### Crystals that contain mercury, calculated effective electron mass, band gap and effective hole mass

Calculated values of effective electron mass, band gap and effective hole mass are given below for 7 crystals that contain mercury. All calculations used rSCAN and were run in VASP. Structural relaxation was carried out separately, with r2SCAN, prior to these calculations.

| crystal | structure | electron mass (mₑ) | band gap (eV) | hole mass (mₑ) |
|---|---|---|---|---|
| Zn5HgS6 | Pm | 0.18 | 1.77 | 0.45 |
| Zn5HgTe6 | Pm | 0.09 | 1.17 | 0.21 |
| Zn5HgSe6 | Pm | 0.10 | 1.10 | 0.27 |
| Mg5Hg3SeS7 | P3m1 | 0.19 | 0.95 | 0.47 |
| ZnCd3HgTe4Se | C222 | 0.06 | 0.71 | 0.16 |
| CaCdHg6S8 | P-42m | 0.08 | 0.54 | 0.22 |
| Cd4Hg2Te4SeS | C2 | 0.05 | 0.43 | 0.14 |

On the whole, crystals with a larger effective electron mass also have a larger band gap. Compare Mg5Hg3SeS7 with Zn5HgTe6: effective electron mass 0.19 mₑ against 0.09 mₑ, band gap 0.95 eV against 1.17 eV. Here the larger effective electron mass comes with a smaller band gap, contrary to the tendency. Going down the group, with only one element changing, the band gap does not move steadily in one direction: Zn5HgS6 1.77 eV, Zn5HgSe6 1.10 eV, Zn5HgTe6 1.17 eV. The 3 crystals that contain cadmium have a mean band gap of 0.56 eV, against 1.25 eV for the remainder.